Elastic constant C44, elastic constant C33 and Debye temperature across crystals that contain cadmium

Computed with PET-OMAD-S (UPET): elastic constant C44, elastic constant C33 and Debye temperature for 10 crystals that contain cadmium.

\begin{tabular}{lrrrr}
\hline
crystal & structure & C44 (GPa) & C33 (GPa) & elastic Debye temperature (K) \\
\hline
RbCdSb & P4/nmm & 9.1 & 29 & 150.71 \\
KCdBi & P4/nmm & 9.5 & 29 & 142.25 \\
SrCd2Sb2 & P-3m1 & 9.6 & 59 & 173.50 \\
Cd5HgSeS5 & P3m1 & 13.3 & 91 & 192.65 \\
CdS & wurtzite & 14.5 & 94 & 213.30 \\
Cd5Te4Se & I4/mmm & 15.7 & 105 & 197.14 \\
Zn5CdTe3S3 & P3m1 & 18.8 & 113 & 242.65 \\
Cd2SnPb2Se5 & R3m & 32.4 & 78 & 195.05 \\
CdGeO3 & R-3 & 32.6 & 221 & 414.99 \\
Be4CdS5 & R3m & 37.6 & 195 & 493.86 \\
\hline
\end{tabular}

Where the elastic constant C33 is higher, the Debye temperature is mostly higher as well. Compare Cd5HgSeS5 and Cd2SnPb2Se5: the elastic constant C33 of Cd5HgSeS5 is higher (91 GPa against 78 GPa), while its Debye temperature is lower (192.65 K against 195.05 K).